### Crystals of space group Fm-3m, calculated bulk moduli

The table lists bulk moduli for 10 crystals of space group Fm-3m, calculated with r2SCAN in the unnamed code. Mean atomic mass is not a calculated result. It follows from the formula.

```
crystal,mean atomic mass (u),bulk modulus (GPa)
Gd,157,35
Mg,24,39
LaBi,174,51
Cd,112,53
InSb,118,55
Zn,65,88
PtSn2,144,106
Ti,48,112
Ni3Al,51,201
Re,186,389
```

Mean atomic mass and bulk modulus are not clearly related here. Bulk modulus spans from 35 GPa for Gd to 389 GPa for Re.